Data for crystals of space group P2_1/m: mean nearest-neighbour distances

Values of mean nearest-neighbour distances are given for 9 crystals of space group P2_1/m. They were obtained from r2SCAN calculations run in VASP 6.6.1. Mean atomic masses are derived from the formulas, not from the calculations.

\begin{tabular}{lrr}
\hline
crystal & mean atomic mass (u) & mean nearest-neighbour distance (Å) \\
\hline
CaAl2O4 & 22.58 & 1.9466 \\
Ti2AlCu & 46.57 & 2.6244 \\
NbMoS3 & 57.01 & 2.4213 \\
ZrHfTiN3 & 59.93 & 2.2033 \\
TaNb2N3 & 68.13 & 2.1874 \\
TaVNi6 & 73.01 & 2.4724 \\
CuBiO2 & 76.13 & 1.9131 \\
Ta3NbC2 & 109.96 & 2.1900 \\
RuRe3 & 164.93 & 2.6750 \\
\hline
\end{tabular}

RuRe3 has the largest mean nearest-neighbour distance in the table, 2.6750 Å. The smallest is that of CuBiO2, 1.9131 Å. No trend linking mean nearest-neighbour distance to mean atomic mass is evident in the data.